### Mean nearest-neighbour distance, longitudinal speed of sound and Debye temperature for a set of crystals of two elements

Below are 7 crystals of two elements. Their mean nearest-neighbour distance, longitudinal speed of sound and Debye temperature come from PW91 calculations run in SIESTA 5.4.2.

```
crystal,structure,mean nearest-neighbour distance (Å),longitudinal speed of sound (km/s),elastic Debye temperature (K)
CrSi2,P6_422,2.479,8.77,782.68
Mo3Si,Pm-3n,2.534,6.90,510.58
WN,WC type,2.208,6.14,488.94
SnO,rock salt,2.571,4.65,291.56
SrGa2,P6/mmm,2.847,4.15,281.94
Zn3Au,Cu3Au type,2.783,4.15,258.92
LaAg,CsCl type,3.285,2.98,130.90
```

The mean nearest-neighbour distance and the longitudinal speed of sound tend to run against each other. A larger mean nearest-neighbour distance usually comes with a lower longitudinal speed of sound. CrSi2 and WN go the other way. Although the mean nearest-neighbour distance of CrSi2 is larger (2.479 Å versus 2.208 Å), its longitudinal speed of sound of 8.77 km/s is higher than the 6.14 km/s found for WN. The mean nearest-neighbour distance is largest for LaAg (3.285 Å) and smallest for WN (2.208 Å).